For 10 crystals that contain sulfur, the density and mean nearest-neighbour distance come from calculations with SevenNet-l3i5+D3(BJ) in SevenNet. The table collects them. Unlike the other columns, the mean atomic mass was not calculated. It is taken from the formula.

```
crystal,structure,mean atomic mass (u),density (g/cm³),mean nearest-neighbour distance (Å)
Bi4Se5S,Pm,126.28,7.55,2.8597
Bi2Sb2Te2SeS3,Cm,109.18,6.81,2.7258
HfSnSeS3,P3m1,78.73,5.71,2.5810
CdHg5S6,Pm,108.98,6.97,2.5586
W2TeSe2S,P3m1,114.21,9.34,2.5338
Al2SeS,P-6m2,41.25,3.01,2.3847
ZnAu2GeS4,I-42m,82.52,6.40,2.3462
HfS3,P2_1/m,68.67,5.75,2.3314
RbHf2AlSO5,Pmmm,58.15,5.94,2.0975
Be4S3O,P-43m,18.53,2.61,1.8525
```

Of all crystals in the table, W2TeSe2S has the highest density and Be4S3O the lowest. Crystals with a higher mean atomic mass mostly have a higher density as well.

An exception to the trend: HfSnSeS3 has a higher mean atomic mass than RbHf2AlSO5 (78.73 u against 58.15 u), but a lower density (5.71 g/cm³ against 5.94 g/cm³). Why is HfSnSeS3 less dense than RbHf2AlSO5? Its atoms are heavier, but they need more space. The volume per atom is 22.884 Å³ for HfSnSeS3 and 16.267 Å³ for RbHf2AlSO5. This explains the result.